Density and volume per atom computed for crystals of two elements

For 12 crystals of two elements, the table reports density and volume per atom as obtained from calculations with PET-MAD-S 1.6. These calculations were carried out in UPET 0.3.1. The mean atomic mass is included for reference. It is obtained from the formula rather than computed.

```json
[
  {"crystal": "Si5Pb3", "structure": "P3m1", "density (g/cm³)": 5.91, "mean atomic mass (u)": 95.3, "volume per atom (Å³)": 26.77},
  {"crystal": "Si3Ge2", "structure": "Cm", "density (g/cm³)": 3.61, "mean atomic mass (u)": 45.9, "volume per atom (Å³)": 21.13},
  {"crystal": "Ti3Ag", "structure": "Imm2", "density (g/cm³)": 6.10, "mean atomic mass (u)": 62.9, "volume per atom (Å³)": 17.12},
  {"crystal": "InSi", "structure": "wurtzite", "density (g/cm³)": 4.42, "mean atomic mass (u)": 71.5, "volume per atom (Å³)": 26.81},
  {"crystal": "TaV", "structure": "Cmme", "density (g/cm³)": 12.09, "mean atomic mass (u)": 115.9, "volume per atom (Å³)": 15.93},
  {"crystal": "Ta2N", "structure": "I4_1/amd", "density (g/cm³)": 15.57, "mean atomic mass (u)": 125.3, "volume per atom (Å³)": 13.36},
  {"crystal": "Ta5Nb", "structure": "Pmmm", "density (g/cm³)": 15.03, "mean atomic mass (u)": 166.3, "volume per atom (Å³)": 18.37},
  {"crystal": "GeSn3", "structure": "P-4m2", "density (g/cm³)": 5.51, "mean atomic mass (u)": 107.2, "volume per atom (Å³)": 32.29},
  {"crystal": "NbW2", "structure": "CdI2 type", "density (g/cm³)": 15.34, "mean atomic mass (u)": 153.5, "volume per atom (Å³)": 16.62},
  {"crystal": "Pb2O3", "structure": "Cmcm", "density (g/cm³)": 9.99, "mean atomic mass (u)": 92.5, "volume per atom (Å³)": 15.38},
  {"crystal": "WC", "structure": "NiAs type", "density (g/cm³)": 15.45, "mean atomic mass (u)": 97.9, "volume per atom (Å³)": 10.53},
  {"crystal": "GaCl2", "structure": "Pnna", "density (g/cm³)": 2.80, "mean atomic mass (u)": 46.9, "volume per atom (Å³)": 27.78}
]
```

The volume per atom ranges from 10.53 Å³ for WC to 32.29 Å³ for GeSn3. Crystals with a larger volume per atom tend to have a lower density.

A counterexample is found in Ta5Nb and Pb2O3. With 18.37 Å³ against 15.38 Å³, Ta5Nb has the larger volume per atom. With 15.03 g/cm³ against 9.99 g/cm³, its density is still higher than that of Pb2O3. A larger volume per atom lowers density, and a heavier mean atomic mass raises it. For Ta5Nb the second effect dominates, with 166.3 u against 92.5 u for Pb2O3. It is therefore denser than Pb2O3. The 3 crystals that contain silicon have a mean volume per atom of 24.90 Å³. The remaining crystals average 18.60 Å³.